We calculated the density of states near the Fermi level and distance to the site's neighbours of 10 point defects in crystals that contain niobium with PBE in Quantum ESPRESSO 7.5. The table reports the results.

<table>
<tr><th>crystal</th><th>crystal structure</th><th>defect</th><th>DOS within 0.4 eV of the Fermi level (states/eV per atom)</th><th>mean distance to neighbours (Å)</th></tr>
<tr><td>TiTaNb4N6</td><td>P3m1</td><td>5.56% C</td><td>0.323</td><td>2.20</td></tr>
<tr><td>TaNb3N4</td><td>P-6m2</td><td>W-doped, cell of 32 atoms</td><td>0.093</td><td>2.21</td></tr>
<tr><td>Ti2Ta2NbC5</td><td>C2/m</td><td>6.67% B</td><td>0.311</td><td>2.24</td></tr>
<tr><td>TiNb2C3</td><td>P-3m1</td><td>3.7% N</td><td>0.347</td><td>2.26</td></tr>
<tr><td>ZrTa2Nb3N6</td><td>Amm2</td><td>16.7% O</td><td>0.233</td><td>2.28</td></tr>
<tr><td>Hf3NbN4</td><td>Pm-3m</td><td>16.7% Zr</td><td>0.389</td><td>2.29</td></tr>
<tr><td>NbMoCN</td><td>R3m</td><td>14.3% O</td><td>0.403</td><td>2.40</td></tr>
<tr><td>NbO</td><td>Pm-3m</td><td>16.7% Sb</td><td>0.381</td><td>2.53</td></tr>
<tr><td>NbRuB</td><td>P-62m</td><td>11.1% S</td><td>0.481</td><td>2.57</td></tr>
<tr><td>Nb2W3Mo2</td><td>Fmm2</td><td>25% Ta</td><td>0.597</td><td>2.78</td></tr>
</table>

The density of states near the Fermi level and the distance to the site's neighbours mostly rise together in this table. One exception is TiTaNb4N6 with 5.56% C. Its density of states near the Fermi level of 0.323 states/eV per atom exceeds the 0.233 states/eV per atom of ZrTa2Nb3N6 with 16.7% O, but its distance to the site's neighbours (2.20 Å) is smaller than that of ZrTa2Nb3N6 with 16.7% O (2.28 Å). Among these crystals, Nb2W3Mo2 with 25% Ta reaches the largest distance to the site's neighbours. The crystal with the smallest distance to the site's neighbours is TiTaNb4N6 with 5.56% C.